**Calculated shear modulus, maximum atomic spin moment and density for crystals that contain nickel**

r2SCAN calculations in VASP gave the shear modulus, maximum atomic spin moment and density listed here for 9 crystals that contain nickel.

```
crystal     structure  shear modulus (GPa)  max. spin moment of an atom (μB)  density (g/cm³)
NiF2         P4_2/mnm                42.80                              1.74              4.9
NiF2           rutile                42.55                              1.74              4.9
MnNi2Si       Heusler                46.46                              3.68              7.3
MnNi        CsCl type                59.38                              3.83              7.6
Fe3Ni           Fm-3m                90.07                              3.00              8.1
CoNi           P4/mmm                91.91                              1.94              9.2
GdNiBi   half-Heusler                51.21                              6.84             10.3
Ni3Au      Cu3Au type                71.35                              0.67             12.6
NiPt           P4/mmm               101.30                              0.92             16.2
```

Of all entries, NiPt has the highest shear modulus (101.30 GPa) and NiF2 (rutile) the lowest shear modulus (42.55 GPa). A higher density tends to go with a higher shear modulus. One exception is GdNiBi compared with Fe3Ni: a higher density (10.3 g/cm³ against 8.1 g/cm³), but a lower shear modulus (51.21 GPa against 90.07 GPa).